# Crystals that contain magnesium: volume per atom, elastic constant C44 and elastic constant C12

Listed here are 6 crystals that contain magnesium together with their volume per atom, elastic constant C44 and elastic constant C12, each calculated with r2SCAN in VASP.

```
crystal     structure  volume per atom (Å³)  C44 (GPa)  C12 (GPa)
RbMgBi         P4/nmm                 35.93          9       7.00
Mg3GaAs         Pm-3m                 24.42         12      17.67
MgBeHg2Te4       P3m1                 31.88         13      32.86
Mg4HfSiO8       F-43m                 10.41         89     125.10
RbMg4As2P      P4/mmm                 25.36          7      14.06
MgSb2O6       P-42_1m                 11.51         85     157.90
```

The elastic constant C12 and the volume per atom tend to move in opposite directions: where the elastic constant C12 is higher, the volume per atom is mostly smaller. Comparing MgBeHg2Te4 with Mg3GaAs gives a counterexample. The elastic constant C12 is higher for MgBeHg2Te4 (32.86 GPa against 17.67 GPa), while the volume per atom is larger (31.88 Å³ against 24.42 Å³). Of the crystals in the table, RbMgBi has the largest volume per atom (35.93 Å³) and Mg4HfSiO8 the smallest (10.41 Å³).